**The elastic constant C33, elastic constant C44 and bulk modulus of crystals that contain mercury**

The table below lists the elastic constant C33, elastic constant C44 and bulk modulus of 14 crystals that contain mercury, all calculated with PET-OMat-S in UPET 0.3.1.

```
crystal	C33 (GPa)	C44 (GPa)	bulk modulus (GPa)
GaCuHg2Se4 (I-4)	63.1	27.62	50.13
Cu2HgGeTe4 (I-42m)	58.1	25.93	45.65
HgZnTe2 (P-4m2)	50.2	24.51	37.01
Hg5Te2S3 (I-4m2)	49.5	20.67	42.12
HgSiPN (P3m1)	207.9	18.62	87.13
Mn2HgTe3 (I-4m2)	39.8	17.36	32.30
ZnCdHg2S4 (P3m1)	102.1	17.08	53.86
MgHgS2 (R3m)	84.5	15.16	51.88
CdHg4S5 (P3m1)	84.3	14.16	50.56
ZnHg2Te2S (P3m1)	76.3	13.79	38.51
MgTiHg6 (P-6m2)	81.7	13.28	51.95
Hg3Te2S (P3m1)	63.4	12.09	36.36
HgPSe2 (R-3m)	78.4	8.88	58.12
NaHgCl2 (P4/mmm)	37.8	7.17	26.90
```

HgSiPN has the highest bulk modulus in the table, 87.13 GPa, and NaHgCl2 the lowest bulk modulus, 26.90 GPa. As a loose trend, the elastic constant C33 is higher in those crystals whose bulk modulus is higher. One pair that breaks the pattern is Hg5Te2S3 and Hg3Te2S. Although Hg5Te2S3 has a higher bulk modulus (42.12 GPa, compared with 36.36 GPa for Hg3Te2S), its elastic constant C33 is lower (49.5 GPa, compared with 63.4 GPa). Averaged over the 6 crystals that contain tellurium, the bulk modulus is 38.66 GPa. For the others, it is 53.82 GPa.